## Crystals that contain lead compared by minimum optical phonon frequency, mean nearest-neighbour distance and maximum zone-centre phonon frequency without LO shift

Here are 12 crystals that contain lead. Their minimum optical phonon frequency, mean nearest-neighbour distance and maximum zone-centre phonon frequency without LO shift were calculated with PBEsol in the unnamed plane-wave code.

| crystal | structure | min. optical phonon at Γ (cm⁻¹) | mean nearest-neighbour distance (Å) | max. phonon at Γ, no LO shift (cm⁻¹) |
|---|---|---|---|---|
| Pb5Br8Cl2 | P4/n | 18 | 3.03 | 187.20 |
| Al7Pb | P4/mmm | 65 | 2.87 | 302.00 |
| MgCdPb2Sb4 | I-4 | 26 | 2.83 | 252.75 |
| ZnPbS2 | R-3m | 23 | 2.65 | 269.21 |
| Cu2HgPbTe4 | I-42m | 36 | 2.63 | 178.39 |
| Pb2Se3S | Fmm2 | −51 | 2.58 | 354.57 |
| Si5Pb3 | Pmm2 | 13 | 2.48 | 442.13 |
| Ru4Si3Pb | R3 | 110 | 2.44 | 404.56 |
| ZnCu2PbS4 | I-4 | 71 | 2.31 | 305.72 |
| SnPb2C3 | Imm2 | 80 | 2.21 | 602.82 |
| Ba2Ti3PbO9 | P4/mmm | −169 | 2.13 | 699.10 |
| RePbF6 | R-3m | −54 | 2.05 | 617.50 |

Crystals with a higher maximum zone-centre phonon frequency without LO shift mostly have a smaller mean nearest-neighbour distance. One exception is Al7Pb. Its maximum zone-centre phonon frequency without LO shift is higher than that of Cu2HgPbTe4 (302.00 cm⁻¹ vs 178.39 cm⁻¹), but its mean nearest-neighbour distance is larger (2.87 Å vs 2.63 Å). At 3.03 Å, the mean nearest-neighbour distance of Pb5Br8Cl2 is the largest here. The mean nearest-neighbour distance of RePbF6, 2.05 Å, is the smallest.

Any negative phonon frequency in the table is really an imaginary frequency, so this form of the structure is not stable.